# Density, elastic constant C44 and shear modulus of crystals of space group P4/nmm

The table lists the density, elastic constant C44 and shear modulus of 14 crystals of space group P4/nmm. All values were calculated with PBEsol in VASP 6.6.1.

```
crystal  density (g/cm³)  C44 (GPa)  shear modulus (GPa)
CaZnSbF            5.251        1.3                   10
LuBrO              7.711        8.2                   23
ScHfAl             6.492       10.2                   23
RbAgS              5.092       12.6                   15
GdBrO              6.868       16.4                   24
LaCuSb2            7.711       36.0                   35
CaMgSi             2.242       37.3                   37
ZrCuSn2            8.332       50.2                   50
HfSiS              8.173       98.5                  104
HfSiSe             9.013       99.0                   85
ZrNiGe2            7.761       99.7                   78
HfSiO              9.696      100.3                  118
TaVN              11.964      130.6                  166
HfTiC2             9.320      166.9                  186
```

Crystals with a higher elastic constant C44 mostly have a higher shear modulus as well. An exception is ZrNiGe2. Its elastic constant C44 is higher than that of HfSiS (99.7 GPa against 98.5 GPa), but its shear modulus is lower: 78 GPa against 104 GPa. The mean elastic constant C44 is 95.0 GPa over the 5 crystals that contain hafnium and 43.6 GPa over the remaining ones. Down the group, the elastic constant C44 does not change in one direction: HfSiO 100.3 GPa, HfSiS 98.5 GPa, HfSiSe 99.0 GPa. The elastic constant C44 ranges from 1.3 GPa for CaZnSbF to 166.9 GPa for HfTiC2.